**Point defects in crystals that contain caesium: calculated gap between filled and empty levels, distance to the site's neighbours and maximum atomic spin moment**

The table below lists the gap between filled and empty levels, distance to the site's neighbours and maximum atomic spin moment of 9 point defects in crystals that contain caesium. All values were calculated with PBE in GPAW 26.7.0.

| crystal | crystal structure | defect | gap between filled and empty levels (eV) | mean distance to neighbours (Å) | max. spin moment of an atom (μB) |
|---|---|---|---|---|---|
| CsPb2Br5 | I4/mcm | Ba-doped, cell of 32 atoms | 0.0 | 3.5902 | 0.06 |
| Cs2Rb2PCl | R-3m | S-doped, cell of 24 atoms | 0.0 | 3.5657 | 0.09 |
| Cs2Na2PBr | P4mm | 12.5% Pb | 0.1 | 2.7579 | 0.10 |
| CsI3 | Pnma | 4.17% Te | 0.2 | 2.9314 | 0.18 |
| CsTlICl | P4mm | 12.5% Se | 0.2 | 2.6784 | 0.20 |
| CsLi3S2 | P-3m1 | P-doped, cell of 36 atoms | 0.0 | 2.4002 | 0.27 |
| Cs2InAgCl6 | Fm-3m | 16.7% Se | 0.0 | 2.6195 | 0.34 |
| CsK3Br4 | Im-3m | 6.25% Se | 0.3 | 3.5886 | 0.34 |
| CsCdF3 | cubic perovskite | 16.7% O | 0.0 | 2.2377 | 0.52 |

- Looking down the table, one sees that the distance to the site's neighbours mostly runs opposite to the maximum atomic spin moment: crystals with a larger maximum atomic spin moment usually have a smaller distance to the site's neighbours.
- A comparison of CsK3Br4 with 6.25% Se with Cs2Na2PBr with 12.5% Pb runs against this tendency: CsK3Br4 with 6.25% Se has a larger maximum atomic spin moment (0.34 μB against 0.10 μB), and yet its distance to the site's neighbours, 3.5886 Å, is larger than the 2.7579 Å of Cs2Na2PBr with 12.5% Pb.
- The maximum atomic spin moment ranges from 0.06 μB for Ba-doped CsPb2Br5 to 0.52 μB for CsCdF3 with 16.7% O.